Calculations with AM05 in Quantum ESPRESSO 7.5 provided the Fermi velocity, density and lattice parameter a for the 13 crystals of the Cu3Au type in the following table. The mean atomic mass is not a result of the calculations but follows directly from the formula.

\begin{tabular}{lrrrr}
\hline
crystal & mean Fermi velocity (×10⁵ m/s) & density (g/cm³) & mean atomic mass (u) & a (Å) \\
\hline
Ni3Si & 1.67 & 8.227 & 51 & 3.45 \\
Ir3Si & 3.00 & 18.543 & 151 & 3.78 \\
VPt3 & 2.69 & 18.378 & 159 & 3.86 \\
MnPt3 & 4.04 & 18.449 & 160 & 3.86 \\
ZnPt3 & 4.52 & 18.696 & 163 & 3.87 \\
NiAg3 & 5.04 & 10.549 & 96 & 3.92 \\
Li3Si & 6.52 & 1.348 & 12 & 3.92 \\
CdPt3 & 4.45 & 18.503 & 174 & 3.97 \\
InPt3 & 3.90 & 18.332 & 175 & 3.99 \\
Ag3Pt & 8.18 & 13.386 & 130 & 4.01 \\
ZnGa3 & 15.52 & 6.891 & 69 & 4.04 \\
Mg3Al & 10.08 & 1.995 & 25 & 4.36 \\
Mg3In & 10.53 & 3.489 & 47 & 4.47 \\
\hline
\end{tabular}

The Fermi velocity ranges from 1.67 ×10⁵ m/s for Ni3Si to 15.52 ×10⁵ m/s for ZnGa3. There is a tendency for the lattice parameter a to be larger where the Fermi velocity is higher. Compared with InPt3, ZnPt3 has the higher Fermi velocity (4.52 ×10⁵ m/s against 3.90 ×10⁵ m/s), but its lattice parameter a, 3.87 Å, is smaller than the 3.99 Å of InPt3.